Computed band gap and ionisation energy of selected films that contain chlorine

For 10 films that contain chlorine, the table reports the band gap and ionisation energy, computed at the LDA level in VASP 6.6.1. All calculations start from structures previously relaxed with PBEsol.

```
crystal          crystal structure                     film  band gap (eV)  ionisation energy (eV)
Cs2HfCl6(111)                Fm-3m                   17.9 Å           4.05                   6.987
LiAgCl2(11-20)                 R3m                    6.0 Å           2.79                   6.662
PbClF(100)                  P4/nmm                   10.2 Å           3.32                   6.590
Li3ICl2(110)                I4/mmm                   13.7 Å           4.53                   6.346
CuAgBrCl(11-20)               P3m1                    7.9 Å           1.08                   5.814
CuCl(110)              zinc blende                   11.2 Å           1.54                   5.664
Sr2Ca2H7Cl(010)                  –  14 Å, Cl at the surface           2.84                   5.614
Ca2SbCl(11-20)                P3m1                   11.4 Å           1.10                   4.180
Rb4HCl3(110)                P4/mmm                   16.1 Å           2.77                   4.120
Li4NCl(11-20)                 R-3m                    3.6 Å           0.88                   3.040
```

- Of the crystals listed, Li3ICl2(110) has the largest band gap (4.53 eV) and Li4NCl(11-20) the smallest (0.88 eV).
- Crystals with a higher ionisation energy tend to have a larger band gap as well, although the relation is not strict.
- One case that departs from this is CuAgBrCl(11-20), whose ionisation energy of 5.814 eV exceeds the 4.120 eV of Rb4HCl3(110), while its band gap of 1.08 eV is smaller than the 2.77 eV of Rb4HCl3(110).
- Although their ionisation energy is almost equal, 4.180 eV for Ca2SbCl(11-20) and 4.120 eV for Rb4HCl3(110), the band gap differs markedly: 1.10 eV against 2.77 eV.